### Crystals that contain silicon, calculated elastic constant C12, elastic constant C11 and Young's modulus

Below are 11 crystals that contain silicon with their elastic constant C12, elastic constant C11 and Young's modulus. Each value was computed in SIESTA at the revPBE level.

```
crystal         structure  C12 (GPa)  C11 (GPa)  Young's modulus (GPa)
SiC              wurtzite       98.8        494                  435.9
SiC                P6_3mc      101.2        485                  436.5
SiC           zinc blende      125.0        385                  435.7
CaSiO3   cubic perovskite      132.1        310                  343.9
RuSi                P2_13      157.3        289                  257.6
GeSiO3   cubic perovskite      151.9        286                  299.9
SnSiO3   cubic perovskite      166.1        272                  299.0
SiPbO3   cubic perovskite      148.1        246                  277.4
CoSi2            fluorite      138.4        227                  170.1
SiGe          zinc blende       45.8        132                  138.1
SnSiO4              F-43m       89.7        105                   43.1
```

A higher Young's modulus usually goes with a higher elastic constant C11 in this table. The trend fails for SnSiO3 against RuSi. Young's modulus: 299.0 GPa and 257.6 GPa. Elastic constant C11: 272 GPa and 289 GPa. The elastic constant C11 of SnSiO3 is lower despite the higher Young's modulus.

Split the table by whether the crystals contain carbon. The 3 that do have a mean Young's modulus of 436.0 GPa. The others have 228.6 GPa. Of all entries, SiC (P6_3mc) shows the highest Young's modulus, 436.5 GPa. At the other end is SnSiO4, with 43.1 GPa.